The table lists the band gap and net spin moment per atom of 8 crystals of space group P4_2/mnm, calculated with r2SCAN in VASP. All crystal structures had first been relaxed with PBEsol.

| crystal | band gap (eV) | net moment per atom (μB) |
|---|---|---|
| MoO2 | 0.000 | 0.7 |
| V2MoO6 | 0.000 | 0.2 |
| V2MoSe6 | 0.000 | 0.3 |
| VCr2O6 | 0.000 | 0.6 |
| MnO2 | 0.248 | 0.0 |
| Ta2FeO6 | 0.613 | 0.4 |
| Nb2MnO6 | 0.731 | 0.6 |
| Li2MnF6 | 3.177 | 0.3 |

At 0.7 μB, the net spin moment per atom of MoO2 is the largest. At 0.0 μB, that of MnO2 is the smallest. No clear link between net spin moment per atom and band gap appears in these data.